This table holds calculated maximum zone-centre phonon frequency without LO shift and Young's modulus for 10 crystals of space group P3m1. The method is rev-vdW-DF2, the program CP2K 2026.2.

| crystal | max. phonon at Γ, no LO shift (cm⁻¹) | Young's modulus (GPa) |
|---|---|---|
| TaPtSnS6 | 361.5 | 73.3 |
| Ag2PbPI | 269.6 | 40.4 |
| K2Pb2SbP | 231.8 | 31.0 |
| TiSeS | 353.2 | 63.3 |
| MoSnTe4 | 213.9 | 23.9 |
| Zr2Se3S | 309.1 | 60.7 |
| MoSeS | 370.5 | 77.7 |
| Ag2PbSbI | 151.9 | 16.2 |
| Ag2PbBiI | 123.1 | 15.6 |
| K2Sn2SbP | 262.5 | 38.2 |

The Young's modulus ranges from 15.6 GPa for Ag2PbBiI to 77.7 GPa for MoSeS. There is no exception: the maximum zone-centre phonon frequency without LO shift and the Young's modulus put the crystals in the same order. Averaged over the 4 crystals that contain sulfur, the Young's modulus is 68.8 GPa, against 27.6 GPa for the others.